What follows is a table of density and mean nearest-neighbour distance for 19 crystals that contain silicon, computed with UPET at the PET-MAD-S 1.6 level. Unlike the other columns, the mean atomic mass is not calculated in these runs. It is derived from the formula alone.

| crystal | structure | mean atomic mass (u) | density (g/cm³) | mean nearest-neighbour distance (Å) |
|---|---|---|---|---|
| Zr2Hf2Si3Ge | Pm | 87.04 | 8.2 | 2.59 |
| YInMoSiS8 | I-4m2 | 48.69 | 3.3 | 2.26 |
| TaWSi4 | C2/m | 79.52 | 9.6 | 2.63 |
| CdSiPb | P6_3/mmc | 115.90 | 8.2 | 3.00 |
| SiGeO4 | Cm | 27.45 | 2.5 | 1.64 |
| HfPdSi | Pnma | 104.33 | 10.8 | 2.56 |
| LaNi2Si2 | I4/mmm | 62.49 | 6.4 | 2.48 |
| Li2SiO3 | Cmc2_1 | 14.99 | 2.6 | 1.72 |
| NiPt2IrSi4 | Pm | 94.18 | 11.1 | 2.38 |
| Ni3PdSi2Ge2 | Pm | 60.49 | 7.5 | 2.33 |
| ZrPt3Si2Ge2 | Pm | 109.74 | 10.7 | 2.51 |
| Ti3PdSi4 | Pm | 45.30 | 5.1 | 2.45 |
| SiGeSn | C2/m | 73.14 | 4.8 | 2.47 |
| ZrSiO4 | I4_1/a | 30.55 | 5.2 | 1.73 |
| Pt2SiGe | Pmma | 122.72 | 13.2 | 2.47 |
| CrSi2 | P6_422 | 36.06 | 5.1 | 2.45 |
| Si9GeC2 | P3m1 | 29.12 | 2.8 | 2.14 |
| Ti6Nb2Si7Ge | Pmmm | 46.39 | 5.1 | 2.59 |
| MgTi11Si8 | P4/m | 38.78 | 4.2 | 2.50 |

The mean nearest-neighbour distance ranges from 1.64 Å for SiGeO4 up to 3.00 Å for CdSiPb. In general, the mean nearest-neighbour distance follows the mean atomic mass: where the mean atomic mass is higher, the mean nearest-neighbour distance is usually larger too. Set against Ti6Nb2Si7Ge, NiPt2IrSi4 breaks the pattern: with 94.18 u its mean atomic mass is higher than the 46.39 u of Ti6Nb2Si7Ge, but with 2.38 Å its mean nearest-neighbour distance is smaller than the 2.59 Å of Ti6Nb2Si7Ge. The same kind of departure appears when Pt2SiGe is compared with TaWSi4. The mean atomic mass of Pt2SiGe is higher, at 122.72 u versus 79.52 u, while its mean nearest-neighbour distance is smaller, at 2.47 Å versus 2.63 Å.